Survey of point defects in crystals that contain iridium with respect to defect formation energy, outward shift of the neighbours and maximum shift of a host atom

Listed below are 8 point defects in crystals that contain iridium together with their defect formation energy, outward shift of the neighbours and maximum shift of a host atom. Each value is the result of an r2SCAN calculation performed in VASP 6.6.1.

| crystal | crystal structure | defect | defect formation energy (eV) | mean outward shift of neighbours (Å) | max. shift of a host atom (Å) |
|---|---|---|---|---|---|
| AlIr | CsCl type | Al vacancy, cell of 31 atoms | −0.155 | 0.01 | 0.1 |
| TaIr3 | Cu3Au type | Ta vacancy, cell of 31 atoms | 2.327 | −0.01 | 0.0 |
| Nb3Ir | Pm-3n | Nb vacancy, cell of 31 atoms | 2.654 | −0.03 | 0.2 |
| Al4Ir2Ru2Mo | P3m1 | Ru-on-Ir antisite (next to 7 Al and 1 Ru), cell of 36 atoms | 1.342 | 0.00 | 0.1 |
| Ir | fcc | Ir vacancy, cell of 26 atoms | 2.185 | −0.03 | 0.0 |
| Al4CuIr | I422 | Cu-on-Ir antisite, cell of 24 atoms | 1.809 | −0.01 | 0.1 |
| VIr3 | I4/mmm | Ir vacancy (site 1 of 2), cell of 31 atoms | 3.035 | −0.03 | 0.1 |
| Ti3Ir | Pm-3n | Ti-on-Ir antisite, cell of 32 atoms | 0.783 | 0.07 | 0.1 |

There is a general tendency for the outward shift of the neighbours to be smaller in crystals with a higher defect formation energy. Not every pair follows the trend, however. The Ta vacancy in TaIr3 has a higher defect formation energy than the Ir vacancy in Ir, with 2.327 eV compared with 2.185 eV, but its outward shift of the neighbours of −0.01 Å is larger than the −0.03 Å of the Ir vacancy in Ir.

The defects are neutral, and each energy is referenced to the pure elements as the source or sink of the exchanged atoms.